**Calculated elastic constant C12, elastic constant C13 and elastic constant C11 across crystals that contain nitrogen**

Calculations with revPBE+D3(BJ) in SIESTA supply the elastic constant C12, elastic constant C13 and elastic constant C11 of the 8 crystals that contain nitrogen gathered in the following table.

\begin{tabular}{lrrr}
\hline
crystal & C12 (GPa) & C13 (GPa) & C11 (GPa) \\
\hline
ZnSiN2 (R3m) & 123.3 & 96 & 342 \\
ZnSiN2 (P3m1) & 120.5 & 86 & 309 \\
ZnSnN2 (P3m1) & 104.2 & 75 & 206 \\
ZnGeN2 (P3m1) & 109.5 & 68 & 237 \\
Sn3N4 (P6\_3/m) & 138.8 & 63 & 95 \\
MgSnN2 (R3m) & 86.7 & 57 & 211 \\
MgGeN2 (R3m) & 88.8 & 54 & 246 \\
H4NF (P6\_3mc) & 31.6 & 28 & 42 \\
\hline
\end{tabular}

Between H4NF and Sn3N4 lies the full spread in elastic constant C12, from 31.6 GPa to 138.8 GPa. As a rule, the elastic constant C13 tends to be higher where the elastic constant C12 is higher. An exception appears with Sn3N4 and ZnSiN2 (P3m1). Although Sn3N4 has the higher elastic constant C12 (138.8 GPa against 120.5 GPa), its elastic constant C13 of 63 GPa is lower than the 86 GPa of ZnSiN2 (P3m1). In the series ZnSiN2 (P3m1) 120.5 GPa, ZnGeN2 109.5 GPa, ZnSnN2 104.2 GPa, the elastic constant C12 decreases steadily from one member to the next. For the 4 crystals that contain zinc, the elastic constant C12 averages 114.4 GPa, whereas the other crystals average 86.5 GPa.